# Computed shear modulus and elastic constant C12 for crystals of the CdI2 type

The values in the table below are the shear modulus and elastic constant C12 of 18 crystals of the CdI2 type, calculated with r2SCAN+D3(BJ) using VASP. The mean atomic mass follows from the formula of each crystal and is not one of the calculated results.

```
crystal  shear modulus (GPa)  mean atomic mass (u)  C12 (GPa)
HfTe2                     21                144.56      14.91
PdTe2                     29                120.54      50.18
PtSe2                     31                117.67      58.13
ZrTe2                     20                115.47      15.10
TaSe2                     30                112.96      27.44
TiTe2                     22                101.02      19.99
SnSe2                     20                 92.22      29.78
PdSe2                     24                 88.12      58.94
PtS2                      37                 86.40      64.62
ZrSe2                     24                 83.06      24.36
TaS2                      35                 81.69      39.46
SiSe2                     28                 62.01      39.37
MgBr2                     13                 61.37      17.72
ZrS2                      26                 51.78      28.43
TiS2                      32                 37.33      31.90
MgCl2                     15                 31.74      20.36
SiS2                      34                 30.74      46.06
SiO2                      67                 20.03     123.41
```

The highest shear modulus belongs to SiO2 and the lowest shear modulus belongs to MgBr2, with values of 67 GPa and 13 GPa. The shear modulus and the elastic constant C12 broadly go together here, so that a higher shear modulus usually comes with a higher elastic constant C12. An example that does not follow the pattern is TiS2, whose shear modulus of 32 GPa exceeds the 24 GPa of PdSe2, while the elastic constant C12 of TiS2 (31.90 GPa) is lower than that of PdSe2 (58.94 GPa).